This table lists the maximum shift of a host atom, outward shift of the neighbours and defect formation energy of 14 point defects in crystals that contain silicon. We calculate all values with SevenNet-0+D3(BJ) in SevenNet.

| crystal | crystal structure | defect | max. shift of a host atom (Å) | mean outward shift of neighbours (Å) | defect formation energy (eV) |
|---|---|---|---|---|---|
| Hf2SiGeO8 | I-4 | O vacancy (next to 1 Ge), cell of 23 atoms | 0.42 | -0.4 | 4.312 |
| Si3SnO8 | C2 | O vacancy (site 1 of 4), cell of 23 atoms | 0.92 | -0.3 | 5.210 |
| Si3GeO8 | C2 | O vacancy (site 3 of 4), cell of 47 atoms | 1.10 | -0.3 | 5.356 |
| CaCdSi2O6 | C2/c | O vacancy (site 1 of 3), cell of 39 atoms | 0.53 | -0.3 | 6.252 |
| SiO2 | I-4m2 | O vacancy (site 2 of 3), cell of 29 atoms | 0.21 | -0.2 | 5.773 |
| Si2N2O | Cmc2_1 | N vacancy, cell of 29 atoms | 0.20 | -0.2 | 5.350 |
| Si3Ge3N8 | Pm | N vacancy (site 6 of 8), cell of 27 atoms | 0.20 | -0.1 | 3.191 |
| YSiTe3 | – | Y vacancy, sheet, cell of 39 atoms | 0.20 | -0.1 | 4.714 |
| SiGe3N4O2 | P1 | Si-on-Ge antisite (site 1 of 3), cell of 30 atoms | 0.18 | -0.1 | -2.688 |
| SiGe | Cm | Ge-on-Si antisite (next to 3 Ge and 1 Si), −2% biaxial strain in the (11-20) plane, cell of 32 atoms | 0.04 | 0.0 | -0.018 |
| Si7Ge8Sn | F-43m | Ge-on-Si antisite (site 1 of 2), cell of 32 atoms | 0.04 | 0.0 | -0.018 |
| MgSiO3 | R3c | Mg vacancy, cell of 39 atoms | 0.13 | 0.1 | 7.844 |
| SiGeO4 | P2_1/c | Ge vacancy, cell of 35 atoms | 0.15 | 0.1 | 12.022 |
| ZnSiO3 | Imm2 | Zn-on-Si antisite (site 2 of 2), cell of 30 atoms | 0.28 | 0.2 | 7.421 |

For the 10 crystals that contain oxygen, the maximum shift of a host atom averages 0.41 Å, compared with 0.12 Å for the rest. In most cases, a crystal whose outward shift of the neighbours is larger has a smaller maximum shift of a host atom. The Zn-on-Si antisite in ZnSiO3 and the Si-on-Ge antisite in SiGe3N4O2 run against this tendency: the Zn-on-Si antisite in ZnSiO3 has the larger outward shift of the neighbours (0.2 Å against -0.1 Å), yet its maximum shift of a host atom is larger (0.28 Å against 0.18 Å). Each defect energy describes a neutral defect whose atoms come from or go to the pure elements.